## Calculated maximum gap near the Fermi level and maximum atomic spin moment for point defects in crystals that contain zinc

The following table gives maximum gap near the Fermi level and maximum atomic spin moment for 10 point defects in crystals that contain zinc, as calculated by SIESTA 5.4.2 at the RPBE level. All structures had been relaxed beforehand using PBEsol.

| crystal | crystal structure | defect | max. gap near the Fermi level (eV) | max. spin moment of an atom (μB) |
|---|---|---|---|---|
| ZnO | wurtzite | Mn-doped, cell of 36 atoms | 0.61 | 4.450 |
| MgZnO2 | P3m1 | Ni-doped, cell of 36 atoms | 0.91 | 1.584 |
| Mg3Zn3SeS5 | P3m1 | Sb-doped, cell of 48 atoms | 0.97 | 0.550 |
| ZnN2O6 | Pa-3 | Au-doped, cell of 36 atoms | 1.55 | 0.497 |
| MgZnGeO4 | Imma | Ge vacancy, cell of 27 atoms | 2.12 | 0.496 |
| Zn2AlGa3O8 | R-3m | Zn vacancy, cell of 27 atoms | 2.93 | 0.492 |
| Zn2Sn3O8 | P6_3mc | Zn vacancy (4-fold site), cell of 25 atoms | 1.65 | 0.447 |
| ZnSe | zinc blende | H interstitial, cell of 33 atoms | 1.47 | 0.340 |
| MgZn5O6 | Cm | Zn vacancy (site 5 of 5), cell of 35 atoms | 1.70 | 0.295 |
| Mg3ZnO4 | Pm-3m | Zn vacancy, cell of 31 atoms | 3.35 | 0.145 |

Among the crystals listed, maximum atomic spin moment is largest for Mn-doped ZnO and smallest for the Zn vacancy in Mg3ZnO4, with 4.450 μB and 0.145 μB respectively. Maximum gap near the Fermi level and maximum atomic spin moment tend to move in opposite directions across the table. The Ge vacancy in MgZnGeO4 and the H interstitial in ZnSe do not follow this tendency. The maximum gap near the Fermi level of the Ge vacancy in MgZnGeO4 is larger (2.12 eV vs. 1.47 eV), yet its maximum atomic spin moment is larger than that of the H interstitial in ZnSe (0.496 μB vs. 0.340 μB).